Band gaps of crystals of space group Imm2

For 8 crystals of space group Imm2, we collect here the band gaps as obtained from LDA calculations carried out in the unnamed code. The mean atomic mass simply reflects the formula of each crystal and is not a calculated result.

| crystal | band gap (eV) | mean atomic mass (u) |
|---|---|---|
| InSb | 0.00 | 118.29 |
| Ga2Se3 | 0.49 | 75.27 |
| MgS | 3.36 | 28.18 |
| HCl | 4.80 | 18.23 |
| BeTe | 1.74 | 68.31 |
| GaSb | 0.03 | 95.74 |
| AlP | 1.39 | 28.98 |
| Ga2S3 | 1.37 | 47.13 |

Of all entries, HCl shows the largest band gap and InSb the smallest. On the whole, the mean atomic mass is lower where the band gap is larger, although the trend is not strict.

An example of an exception is provided by BeTe and AlP. The band gap is larger for BeTe (1.74 eV) than for AlP (1.39 eV), but the mean atomic mass is higher for BeTe, at 68.31 u against 28.98 u. For the 3 entries that contain gallium, the mean band gap comes to 0.63 eV. The other entries average 2.26 eV.